## Computed Grüneisen parameter, Debye temperature and mean nearest-neighbour distance for a set of crystals of space group I4_1md

Below we give the Grüneisen parameter, Debye temperature and mean nearest-neighbour distance for 12 crystals of space group I4_1md, as calculated with PET-OMAD-S in UPET.

\begin{tabular}{lrrr}
\hline
crystal & Grüneisen parameter at 300 K & elastic Debye temperature (K) & mean nearest-neighbour distance (Å) \\
\hline
HfGeO4 & 1.1 & 523.10 & 1.9126 \\
RuSiO4 & 1.2 & 770.05 & 1.8059 \\
GeSnO4 & 1.2 & 566.20 & 1.9125 \\
SiGeO4 & 1.3 & 882.18 & 1.7888 \\
NbP & 1.6 & 498.84 & 2.5187 \\
MoAs & 1.6 & 368.84 & 2.5364 \\
NbAs & 1.6 & 391.90 & 2.6041 \\
TaAs & 1.6 & 349.49 & 2.5964 \\
NbN & 1.6 & 705.66 & 2.2117 \\
LaAlSi & 1.6 & 356.37 & 2.6984 \\
WAs & 1.6 & 311.00 & 2.5440 \\
LaAlGe & 2.1 & 310.85 & 2.7309 \\
\hline
\end{tabular}

With 2.7309 Å, LaAlGe reaches the largest mean nearest-neighbour distance of the set. SiGeO4 marks the other end with 1.7888 Å. The mean nearest-neighbour distance and the Debye temperature run in opposite directions: where the mean nearest-neighbour distance is larger, the Debye temperature is usually lower.

One exception is NbAs: its mean nearest-neighbour distance is larger than that of WAs (2.6041 Å against 2.5440 Å), yet its Debye temperature is higher (391.90 K against 311.00 K). Along the series NbN 2.2117 Å, NbP 2.5187 Å, NbAs 2.6041 Å, only one element changes, moving down a group, and the mean nearest-neighbour distance rises at each step.